Table of crystals that contain gallium with density of states near the Fermi level and formation energy

What follows is a table of 7 crystals that contain gallium. The density of states near the Fermi level and formation energy in it were calculated at the PBE level with CP2K 2026.2.

| crystal | structure | DOS within 0.2 eV of the Fermi level (states/eV per atom) | formation energy (eV/atom) |
|---|---|---|---|
| GaFe3Bi | R-3m | 0.62 | 0.18 |
| GaSe | NiAs type | 0.30 | -0.38 |
| MnCr3AlGa | P4mm | 0.71 | -0.07 |
| VGaGe2 | P6_3mc | 0.63 | 0.33 |
| AlGa3 | P4/mmm | 0.38 | 0.03 |
| AlGaAu | half-Heusler | 0.30 | -0.35 |
| GaAuTeS | R3m | 0.13 | -0.29 |

- The density of states near the Fermi level ranges from 0.13 states/eV per atom for GaAuTeS up to 0.71 states/eV per atom for MnCr3AlGa.
- On the whole, density of states near the Fermi level and formation energy rise together here. Where the density of states near the Fermi level is higher, the formation energy is usually higher as well.
- For MnCr3AlGa and GaFe3Bi, the density of states near the Fermi level is 0.71 states/eV per atom and 0.62 states/eV per atom, and the formation energy is -0.07 eV/atom and 0.18 eV/atom. Here the crystal with the higher density of states near the Fermi level has the lower formation energy, against the tendency.